## Net spin moment per atom, density of states near the Fermi level, Fermi velocity and mean nearest-neighbour distance for a set of crystals that contain selenium

This table holds calculated net spin moment per atom, density of states near the Fermi level, Fermi velocity and mean nearest-neighbour distance for 6 crystals that contain selenium. The calculations were done in SIESTA at the PBEsol level.

```
crystal,net moment per atom (μB),DOS within 0.2 eV of the Fermi level (states/eV per atom),mean Fermi velocity (×10⁵ m/s),mean nearest-neighbour distance (Å)
MnCuSe2 (P3m1),1.1,0.518,3.76,2.401
ZnCoSeO (P3m1),0.7,0.697,1.82,2.069
V2TeSe (P-6m2),1.2,0.834,2.32,2.658
CoCuSe2 (P3m1),0.3,0.905,3.35,2.307
FeCuSe2 (P3m1),0.9,1.011,1.90,2.363
FeSe (NiAs type),1.3,1.039,2.83,2.512
```

The net spin moment per atom ranges from 0.3 μB for CoCuSe2 to 1.3 μB for FeSe. Crystals with a larger mean nearest-neighbour distance mostly have a larger net spin moment per atom as well. The tendency does not hold for V2TeSe and FeSe. With 2.658 Å against 2.512 Å, V2TeSe has the larger mean nearest-neighbour distance, but with 1.2 μB against 1.3 μB, its net spin moment per atom is smaller.